This table records the band gap, ionisation energy and electron affinity calculated for 11 sheets that contain sulfur. VASP was used with SCAN throughout. The crystal structures had been relaxed with PBE+D3(BJ) before these calculations.

| crystal | form | band gap (eV) | ionisation energy (eV) | electron affinity (eV) |
|---|---|---|---|---|
| WS3 | 2 layers | 1.2 | 6.1 | 4.837 |
| SnS2 | 2 layers | 1.7 | 7.0 | 5.309 |
| ZrHf2S6 | 2 layers | 1.4 | 6.7 | 5.290 |
| WMoS4 | single layer | 1.9 | 6.0 | 4.130 |
| Bi2Sb2Te3S3 | 2 layers | 0.5 | 5.3 | 4.790 |
| PtS2 | 4 layers | 0.6 | 5.5 | 4.860 |
| MoS2 | 3 layers | 1.1 | 5.5 | 4.396 |
| Sb6Te8S | 2 layers | 0.5 | 4.8 | 4.398 |
| ZrS2 | 3 layers | 1.3 | 6.7 | 5.416 |
| HfS2 | 4 layers | 1.3 | 6.6 | 5.262 |
| Sb2S3 | 2 layers | 1.2 | 6.1 | 4.843 |

No crystal in the table had an electron affinity above that of ZrS2, which was 5.416 eV, or below that of WMoS4, which was 4.130 eV. The electron affinity tended to follow the ionisation energy. Crystals whose ionisation energy was higher generally showed a larger electron affinity. WMoS4 and Bi2Sb2Te3S3 went against this. With an ionisation energy of 6.0 eV, WMoS4 exceeded Bi2Sb2Te3S3, at 5.3 eV, yet the electron affinity of WMoS4 was 4.130 eV and thus smaller than the 4.790 eV of Bi2Sb2Te3S3.